Using VASP 6.6.1 and the MVS method, we computed the effective electron mass, effective hole mass and band gap for 8 crystals of three elements, and the table gathers them in one place. The crystal structures used here had been relaxed beforehand with a different method, PBEsol. One column is different in kind: the mean atomic mass is simply worked out from the formula of each crystal.

```
crystal  structure  mean atomic mass (u)  electron mass (mₑ)  hole mass (mₑ)  band gap (eV)
GdLuO3       P-3m1                    76               1.134           1.017           4.69
GdLuO3        P3m1                    76               1.670           1.002           4.67
GaBN2         P3m1                    27               0.367           0.698           3.88
TaCu3S4      P-43m                    62               1.261           0.838           2.23
NbCu3S4      P-43m                    51               1.263           0.824           1.90
Sr3PbS4      Pm-3m                    75               0.196           0.150           1.60
VCu3S4       P-43m                    46               1.842           0.754           1.20
SrPb3S4      Pm-3m                   105               0.156           0.126           0.49
```

- The band gap and the effective hole mass are broadly linked, in that crystals with a larger band gap mostly show a larger effective hole mass.
- Compare GaBN2 and NbCu3S4: the band gap is larger for GaBN2 (3.88 eV, against 1.90 eV), while the effective hole mass is smaller (0.698 mₑ, against 0.824 mₑ).
- On average, the band gap is 1.48 eV for the 5 crystals that contain sulfur and 4.41 eV for the remaining ones.
- Along VCu3S4 1.20 eV, NbCu3S4 1.90 eV, TaCu3S4 2.23 eV, which differ only in one element taken from successive rows of the same group, the band gap increases throughout.
- Of all the crystals in the table, GdLuO3 (P-3m1) has the largest band gap, at 4.69 eV, and SrPb3S4 has the smallest, at 0.49 eV.